**Table of mean nearest-neighbour distance, formation energy, density and band gap for crystals of space group Pm that contain selenium**

Calculations with LDA in VASP 6.6.1 give the mean nearest-neighbour distance, formation energy, density and band gap of the 14 crystals of space group Pm that contain selenium listed below.

```
crystal,mean nearest-neighbour distance (Å),formation energy (eV/atom),density (g/cm³),band gap (eV)
TaVSe5,2.383,-0.35,6.1,0.00
Ta3VSe10,2.416,-0.35,6.3,0.00
InSb3Te5Se,2.944,-0.18,6.7,0.00
Zn2InAgSe4,2.444,-0.46,5.8,0.00
Zn5CdHg2Se8,2.452,-0.50,6.4,0.26
In4Se3S,2.580,-0.50,5.6,0.28
Cd4TeSe2S,2.581,-0.51,5.7,0.30
Zn8Cd2Te5Se4S,2.464,-0.49,5.7,0.40
In4SeS3,2.526,-0.58,5.8,0.51
Mg3Cd4HgSe8,2.572,-0.75,5.3,0.72
MgZnCd4Se5S,2.496,-0.69,5.3,0.80
Ga4Se3S,2.389,-0.58,5.0,0.94
MgZnCd4Se3S3,2.454,-0.75,5.0,0.97
Na2H2SeO,1.573,-1.03,2.7,2.13
```

InSb3Te5Se has the highest density in the table, 6.7 g/cm³, and Na2H2SeO has the lowest, at 2.7 g/cm³. As a rule, though not without exceptions, a larger band gap goes with a lower density in this table. Compare In4SeS3 with In4Se3S: a larger band gap for In4SeS3 (0.51 eV against 0.28 eV) comes with a higher density (5.8 g/cm³ against 5.6 g/cm³).